**Calculated Poisson's ratio, elastic constant C12 and electron–phonon coupling constant of crystals with the fluorite structure**

Listed are 7 crystals with the fluorite structure with their Poisson's ratio, elastic constant C12 and electron–phonon coupling constant, each calculated with PBEsol in the unnamed code.

| crystal | Poisson's ratio | C12 (GPa) | electron–phonon coupling λ |
|---|---|---|---|
| IrSn2 | 0.37 | 101.4 | 0.494 |
| LaH2 | 0.29 | 54.0 | 0.197 |
| PtSn2 | 0.38 | 84.0 | 0.337 |
| ScH2 | 0.22 | 66.5 | 0.246 |
| ZnIn2 | 0.38 | 39.1 | 0.547 |
| NiSi2 | 0.35 | 139.2 | 0.270 |
| LuH2 | 0.23 | 67.2 | 0.271 |

On the whole, the electron–phonon coupling constant rises with the Poisson's ratio, though not in every case. An exception is LaH2: its Poisson's ratio is higher than that of ScH2 (0.29 against 0.22), yet its electron–phonon coupling constant is smaller (0.197 against 0.246). The mean electron–phonon coupling constant is 0.238 for the 3 crystals that contain hydrogen and 0.412 for all others.